For 14 crystals that contain scandium, the transverse speed of sound and mean nearest-neighbour distance were calculated with SevenNet-0 using SevenNet 0.13.0, and the results are given below.

```
crystal        structure  transverse speed of sound (km/s)  mean nearest-neighbour distance (Å)
Sc3AlN4            Pm-3m                             5.395                               2.2108
ScAlO3                R3                             4.823                               1.9457
YSc2N3             P-3m1                             4.628                               2.3089
YSc4AlInN7            Cm                             4.414                               2.1945
YSc2AlInN5          C2/m                             4.107                               2.1889
MgSc4ZnO8          F-43m                             4.044                               2.0722
Y2Sc4AlIn3N10         C2                             3.738                               2.2237
Sc4InN5              R3m                             3.409                               2.1188
Sc2GaInO6             Cm                             3.036                               1.9653
ScIn3O6              R32                             3.020                               2.1307
LaSc2BiO6          P-3m1                             2.976                               2.1511
LuScTa2O8             P2                             2.757                               1.9773
ScAuO2              R-3m                             2.006                               2.0901
ScAg           CsCl type                             1.467                               2.9839
```

Comparing mean nearest-neighbour distance with transverse speed of sound for these crystals gave no clear tendency in either direction.